The table lists gap between filled and empty levels and maximum atomic spin moment for 8 point defects in crystals that contain oxygen, calculated with r2SCAN+D3(BJ) in the unnamed code. The structures used here were relaxed with PBE in advance.

```
crystal	crystal structure	defect	gap between filled and empty levels (eV)	max. spin moment of an atom (μB)
HfGeO4	I4_1/a	Ge vacancy, cell of 23 atoms	1.15	0.729
Si2GeO6	C2	Ge vacancy, cell of 35 atoms	1.49	0.691
La2O3	P-3m1	N-doped, cell of 30 atoms	0.00	0.655
Ba2TiSnO6	Pmm2	N-doped, cell of 40 atoms	1.08	0.603
AlGa2InO6	Cm	Zn-doped, cell of 30 atoms	0.02	0.241
TiZnO3	Pna2_1	Al-doped, cell of 40 atoms	0.00	0.182
Sr2TiSnO6	I4/m	Sr vacancy, cell of 29 atoms	0.00	0.155
KBa4Sb3O	Fmmm	La-doped, cell of 36 atoms	0.00	0.070
```

Crystals with a larger gap between filled and empty levels mostly have a larger maximum atomic spin moment as well. Against this tendency, the gap between filled and empty levels of Zn-doped AlGa2InO6 exceeds that of N-doped La2O3 (0.02 eV against 0.00 eV), while its maximum atomic spin moment is smaller: 0.241 μB against 0.655 μB.